I computed the electron affinity, band gap, ionisation energy and maximum atomic spin moment of 10 single layers at the r2SCAN level with GPAW 26.7.0, and the table below summarizes the values. All calculations used structures that had previously been relaxed with PBEsol.

| crystal | electron affinity (eV) | band gap (eV) | ionisation energy (eV) | max. spin moment of an atom (μB) |
|---|---|---|---|---|
| MnPbI2Cl2 | 3.4 | 2.945 | 6.303 | 4.41 |
| MnI2 | 3.8 | 1.890 | 5.657 | 4.36 |
| MnBi2S4 | 4.5 | 1.286 | 5.766 | 4.30 |
| CrBr3 | 4.6 | 2.289 | 6.852 | 2.82 |
| AlFeP2S6 | 3.8 | 0.616 | 4.417 | 2.81 |
| CrBr2Cl | 4.6 | 2.291 | 6.909 | 2.80 |
| Cr3CoS4Br4 | 6.1 | 0.194 | 6.266 | 2.77 |
| CrCl3 | 4.6 | 2.643 | 7.285 | 2.76 |
| IrRuCl6 | 5.8 | 0.453 | 6.233 | 0.77 |
| TiCl3 | 5.2 | 0.339 | 5.505 | 0.77 |

As a rule, though with some exceptions, I find a smaller electron affinity for crystals whose maximum atomic spin moment is larger. For Cr3CoS4Br4 and TiCl3, the trend is reversed: Cr3CoS4Br4 has the larger maximum atomic spin moment of the two (2.77 μB and 0.77 μB), but the electron affinity of Cr3CoS4Br4 (6.1 eV) is larger than that of TiCl3 (5.2 eV).